Here is what I got for 9 crystals of space group Cmmm. The table lists their minimum direct gap and effective electron mass, all calculated with WC in FLEUR. For the structures I used PBE relaxations done in advance, with a different method from the one used here.

| crystal | minimum direct gap (eV) | electron mass (mₑ) |
|---|---|---|
| Ge3SnO8 | 0.767 | 0.18 |
| Si3CO8 | 1.962 | 0.51 |
| Si3GeO8 | 3.502 | 0.40 |
| Mg3ZnO4 | 3.159 | 0.29 |
| GeSn3O8 | 0.525 | 0.16 |
| MgZnF4 | 4.803 | 0.51 |
| ScSbO4 | 1.384 | 0.33 |
| HfSiO4 | 1.781 | 0.51 |
| ZrGeO4 | 1.220 | 0.35 |

The 3 crystals that contain silicon have a mean effective electron mass of 0.47 mₑ, the others one of 0.30 mₑ. I see a tendency for a larger minimum direct gap to come with a larger effective electron mass, with a few entries that don't follow it. I'd point to Si3GeO8 and Si3CO8 as one exception. The minimum direct gap is 3.502 eV for Si3GeO8 and 1.962 eV for Si3CO8, while the effective electron mass is 0.40 mₑ for Si3GeO8 and 0.51 mₑ for Si3CO8, so the effective electron mass of Si3GeO8 is smaller despite its larger minimum direct gap.